For 8 crystals that contain nitrogen, the maximum zone-centre phonon frequency without LO shift and formation energy given below were calculated with PBEsol using VASP. The mean atomic mass follows directly from the composition and is not a result of the calculations.

```
crystal            max. phonon at Γ, no LO shift (cm⁻¹)  formation energy (eV/atom)  mean atomic mass (u)
CaHfN2 (P4/nmm)                                  756.01                      -1.549                    62
ScBN2 (R-3m)                                     735.74                      -0.431                    21
CuAsN2 (I-42d)                                   704.36                       0.348                    42
ZrTiMoN3 (I4mm)                                  616.12                      -1.380                    46
Hf3TiN2 (Amm2)                                   581.80                      -1.406                   102
InN (zinc blende)                                451.15                      -0.021                    64
In3P2N (I-4m2)                                   415.86                      -0.026                    70
Ba3BiN (Pm-3m)                                   108.57                      -0.790                   127
```

The maximum zone-centre phonon frequency without LO shift broadly runs against the mean atomic mass: crystals whose mean atomic mass is higher mostly have a lower maximum zone-centre phonon frequency without LO shift. Although the mean atomic mass of CaHfN2 is higher than that of CuAsN2 (62 u against 42 u), its maximum zone-centre phonon frequency without LO shift is higher (756.01 cm⁻¹ against 704.36 cm⁻¹). Of the crystals listed, CaHfN2 has the highest maximum zone-centre phonon frequency without LO shift (756.01 cm⁻¹) and Ba3BiN the lowest maximum zone-centre phonon frequency without LO shift (108.57 cm⁻¹).